Here we look at 6 crystals that contain phosphorus. Their elastic constant C11 and mean nearest-neighbour distance were calculated with MACE-MPA-0, using MACE 0.3.16, and are given in the table.

```
crystal             C11 (GPa)  mean nearest-neighbour distance (Å)
MnP2O6 (P-31m)         369.94                                 1.78
Al5GaP3N3 (P3m1)       166.84                                 2.05
Ag3P (ReO3 type)       126.24                                 2.41
Mg4Cu4AsP3 (P-43m)     106.41                                 2.52
In4AsP3 (R-3m)         117.39                                 2.76
CsP2 (cubic Laves)     122.62                                 3.12
```

When we compare the mean nearest-neighbour distance with the elastic constant C11, we see that a larger mean nearest-neighbour distance usually comes with a lower elastic constant C11. This does not hold for CsP2 and Mg4Cu4AsP3, though: the mean nearest-neighbour distance of CsP2 is larger (3.12 Å compared with 2.52 Å), yet its elastic constant C11 is higher than that of Mg4Cu4AsP3 (122.62 GPa compared with 106.41 GPa). The highest elastic constant C11 we found belongs to MnP2O6, at 369.94 GPa. The lowest belongs to Mg4Cu4AsP3, at 106.41 GPa.